# Mean nearest-neighbour distance, shear modulus and transverse speed of sound for crystals that contain selenium

For 13 crystals that contain selenium, the table gives the mean nearest-neighbour distance, shear modulus and transverse speed of sound, as calculated with PET-OMAD-S+D3(BJ) in UPET 0.3.1.

| crystal | mean nearest-neighbour distance (Å) | shear modulus (GPa) | transverse speed of sound (km/s) |
|---|---|---|---|
| Zr3HfSi4Se4 (I4mm) | 2.64 | 84 | 3.44 |
| NaVSeS (P-6m2) | 2.48 | 53 | 3.35 |
| Mg2SiSe4 (spinel) | 2.39 | 36 | 2.84 |
| Zn6TeSe3S2 (C2) | 2.35 | 28 | 2.32 |
| Zn5Te2Se2S (R3m) | 2.42 | 26 | 2.17 |
| AsPTe2Se (R3m) | 2.71 | 26 | 2.00 |
| GaAg2BTeSe3 (P1) | 2.25 | 21 | 1.82 |
| ZnIn2Se4 (Ama2) | 2.50 | 20 | 1.86 |
| Si3GeSe4S4 (P1) | 2.19 | 18 | 2.20 |
| ZnCd2Se3 (Imm2) | 2.48 | 18 | 1.75 |
| Cd2SeS (P-4m2) | 2.53 | 14 | 1.60 |
| Cd4Te3Se (Pmm2) | 2.69 | 13 | 1.46 |
| BaSeS (Cc) | 2.58 | 8 | 1.32 |

The shear modulus is highest for Zr3HfSi4Se4 (84 GPa) and lowest for BaSeS (8 GPa). Shear modulus and transverse speed of sound mostly rise together: a higher shear modulus usually means a higher transverse speed of sound. GaAg2BTeSe3 and Si3GeSe4S4 go against this. GaAg2BTeSe3 has the higher shear modulus (21 GPa against 18 GPa), yet its transverse speed of sound is lower: 1.82 km/s against 2.20 km/s. Of the crystals, 3 contain silicon. Their mean shear modulus is 46 GPa, against 23 GPa for the others.